Volume per atom, density of states near the Fermi level and lattice parameter c in a set of crystals of space group P-62m that contain nickel

Using SIESTA with PBEsol, we calculated the volume per atom, density of states near the Fermi level and lattice parameter c for 8 crystals of space group P-62m that contain nickel. The table shows what came out.

| crystal | volume per atom (Å³) | DOS within 0.2 eV of the Fermi level (states/eV per atom) | c (Å) |
|---|---|---|---|
| ZrGaNi | 15.3 | 0.4 | 3.4205 |
| MnNiP | 11.1 | 0.6 | 3.4000 |
| HfGaNi | 15.0 | 0.3 | 3.3665 |
| TiGaNi | 13.5 | 0.7 | 3.0438 |
| NiPdAs | 13.7 | 0.6 | 2.9289 |
| Ni6Si2B | 10.0 | 0.5 | 2.7854 |
| Ni6Si2C | 9.9 | 0.3 | 2.7639 |
| GaNi6Si2 | 11.0 | 0.6 | 2.6511 |

The largest volume per atom belongs to ZrGaNi (15.3 Å³). The smallest volume per atom belongs to Ni6Si2C (9.9 Å³). On the whole, the volume per atom goes up with the lattice parameter c: where the lattice parameter c is larger, the volume per atom tends to be larger too. Not every pair fits. MnNiP has a lattice parameter c of 3.4000 Å and NiPdAs one of 2.9289 Å, so the lattice parameter c of MnNiP is larger, but the volume per atom of MnNiP is smaller: 11.1 Å³, compared with 13.7 Å³ for NiPdAs. The mean volume per atom is 10.3 Å³ for the 3 crystals that contain silicon and 13.7 Å³ for those that do not.